The table below lists the volume per atom and density of 7 crystals of space group P4/mmm that contain chlorine, calculated with PET-OMAD-S+D3(BJ) in UPET. The mean atomic mass needs no calculation, since it follows from the formula alone.

```
crystal,volume per atom (Å³),mean atomic mass (u),density (g/cm³)
CsRbBa2Cl6,40.185,70.6,2.92
CsPbBr2Cl,37.311,107.1,4.77
Cs2NaLaBr2Cl4,34.830,72.9,3.48
CsRbPb2Cl6,34.133,84.5,4.11
CsRbSn2Cl6,32.113,66.8,3.46
Na2BrCl,22.799,40.3,2.94
NaLiCl2,18.443,25.2,2.27
```

Crystals with a higher density tend to have a higher mean atomic mass as well, although the trend is not perfect. Compare CsRbSn2Cl6 with CsRbBa2Cl6: CsRbSn2Cl6 has the higher density (3.46 g/cm³ against 2.92 g/cm³) but the lower mean atomic mass (66.8 u against 70.6 u). Why is CsRbBa2Cl6 less dense than CsRbSn2Cl6 despite its heavier atoms? Its atoms occupy more room, 40.185 Å³ per atom compared with 32.113 Å³, and density is the mean atomic mass divided by the volume per atom. Of the crystals in the table, CsPbBr2Cl has the highest density (4.77 g/cm³) and NaLiCl2 the lowest density (2.27 g/cm³). Averaged over the 3 crystals that contain sodium, the density is 2.90 g/cm³. The remaining crystals average 3.81 g/cm³.